I calculated the volume per atom and density of 15 crystals that contain tungsten with r2SCAN+D3(BJ), using VASP, and collect the results in the table below. Unlike the other columns, the mean atomic mass is not a result of the calculations but is fixed by the formula.

| crystal | mean atomic mass (u) | volume per atom (Å³) | density (g/cm³) |
|---|---|---|---|
| VWS4 (Cm) | 60.5 | 17.37 | 5.8 |
| WMoS4 (P-6m2) | 68.0 | 17.91 | 6.3 |
| ReW2MoS8 (P-6m2) | 75.5 | 17.92 | 7.0 |
| W3MoS8 (P-6m2) | 75.3 | 17.94 | 7.0 |
| Nb2ReWS8 (Pmm2) | 67.7 | 18.39 | 6.1 |
| W3SeS5 (Cm) | 87.9 | 18.43 | 7.9 |
| VW3Se2S6 (P3m1) | 79.4 | 18.46 | 7.1 |
| W4Se3S5 (Cm) | 94.4 | 18.94 | 8.3 |
| TiWSeS3 (P3m1) | 67.8 | 19.09 | 5.9 |
| TaWSeS3 (P3m1) | 90.0 | 19.30 | 7.7 |
| TaW2MoSe8 (Pmm2) | 106.4 | 20.87 | 8.5 |
| W2Mo2Te3Se4S (Pm) | 107.5 | 22.03 | 8.1 |
| WTeS (Pm) | 114.5 | 22.26 | 8.5 |
| WMo3S12 (P4) | 53.5 | 23.63 | 3.8 |
| WMo3Te8 (Pm) | 124.4 | 25.80 | 8.0 |

On the whole, the density rises with the mean atomic mass: where the mean atomic mass is higher, the density is mostly higher too. An exception is WMo3Te8: its mean atomic mass of 124.4 u is higher than that of TaW2MoSe8 (106.4 u), but its density is lower, 8.0 g/cm³ compared with 8.5 g/cm³. WMo3Te8 has heavier atoms than TaW2MoSe8 and is nevertheless less dense. This is because each atom of WMo3Te8 occupies 25.80 Å³, compared with 20.87 Å³ in TaW2MoSe8, which more than offsets the higher mass. Averaged over the 3 crystals that contain tellurium, the density is 8.2 g/cm³. For the other crystals the mean is 6.8 g/cm³.